**Values of change in volume per atom and distance to the site's neighbours for silver-doped crystals**

Each row holds one of 9 silver-doped crystals. The columns give change in volume per atom and distance to the site's neighbours. The values come from calculations with PBEsol in GPAW 26.7.0.

| crystal | crystal structure | defect | change in volume (%) | mean distance to neighbours (Å) |
|---|---|---|---|---|
| CsCoCl3 | P6_3/mmc | Ag-doped, cell of 30 atoms | 2.59 | 2.65 |
| HfPdSi | Pnma | Ag-doped, cell of 24 atoms | 0.70 | 2.83 |
| Zn7Mo | Fm-3m | Ag-doped, cell of 32 atoms | 0.41 | 2.73 |
| MnZnS2 | P3m1 | Ag-doped, cell of 36 atoms | −0.66 | 2.47 |
| ZnCdSeS | Pmm2 | Ag-doped, cell of 32 atoms | −0.79 | 2.52 |
| ZnCd2HgS4 | P3m1 | Ag-doped, cell of 32 atoms | −1.05 | 2.46 |
| ZnCdTeSe | P3m1 | Ag-doped, cell of 32 atoms | −1.16 | 2.69 |
| LiMg7 | P-6m2 | Ag-doped, cell of 32 atoms | −1.87 | 3.09 |
| Sr2Sc2As2C | P-6m2 | Ag-doped, cell of 28 atoms | −3.79 | 2.82 |

The distance to the site's neighbours is largest for Ag-doped LiMg7 (3.09 Å). It is smallest for Ag-doped ZnCd2HgS4 (2.46 Å). Across this table, knowing the distance to the site's neighbours of a crystal says little about its change in volume per atom. Split the table by whether the crystals contain sulfur. The 3 that do have a mean distance to the site's neighbours of 2.48 Å. The others have a mean of 2.80 Å.